Calculated longitudinal speed of sound, Poisson's ratio, transverse speed of sound and minimum direct gap of crystals of four elements

The table lists the longitudinal speed of sound, Poisson's ratio, transverse speed of sound and minimum direct gap of 6 crystals of four elements. All values were calculated with PW91 in SIESTA 5.4.2.

\begin{tabular}{lrrrrr}
\hline
crystal & structure & longitudinal speed of sound (km/s) & Poisson's ratio & transverse speed of sound (km/s) & minimum direct gap (eV) \\
\hline
Ba3In2Cl2O5 & I4/mmm & 4.29 & 0.300 & 2.29 & 1.85 \\
Mg3TeSeS & P3m1 & 4.57 & 0.335 & 2.27 & 1.48 \\
AlIn2SbP2 & I-4m2 & 4.62 & 0.283 & 2.54 & 0.28 \\
Li2TaNbO6 & R3 & 5.12 & 0.282 & 2.82 & 3.39 \\
BaCaTi2O6 & P4mm & 5.51 & 0.337 & 2.73 & 1.97 \\
SrTi2PbO6 & Fm-3m & 7.07 & 0.255 & 4.06 & 1.87 \\
\hline
\end{tabular}

The range of the minimum direct gap runs from 0.28 eV for AlIn2SbP2 to 3.39 eV for Li2TaNbO6. The transverse speed of sound and the minimum direct gap tend to go together. A higher transverse speed of sound mostly comes with a larger minimum direct gap. One exception is AlIn2SbP2 against Ba3In2Cl2O5. AlIn2SbP2 has the higher transverse speed of sound (2.54 km/s against 2.29 km/s). Yet its minimum direct gap is smaller: 0.28 eV against 1.85 eV.